### Calculated band gaps of crystals that contain oxygen

This table holds calculated band gaps for 7 crystals that contain oxygen. The method was PBEsol, and the program was GPAW 26.7.0. Relaxation of the structures preceded these runs and used LDA. The mean atomic mass was not computed in these runs. It is set by the composition.

\begin{tabular}{lrrr}
\hline
crystal & structure & mean atomic mass (u) & band gap (eV) \\
\hline
TiIr3O8 & C2/m & 63 & 0.0 \\
GeO2 & P4\_2/mnm & 35 & 1.6 \\
BaSnO3 & cubic perovskite & 61 & 1.1 \\
TaCuO3 & R-3c & 58 & 0.6 \\
FeSiGeO6 & P2 & 28 & 0.5 \\
Hf3SnO8 & Pmm2 & 65 & 2.8 \\
ZrTiO4 & Pc & 34 & 3.0 \\
\hline
\end{tabular}

The band gap spans from 0.0 eV for TiIr3O8 to 3.0 eV for ZrTiO4. Sorting by band gap does not sort the mean atomic mass in any clear way.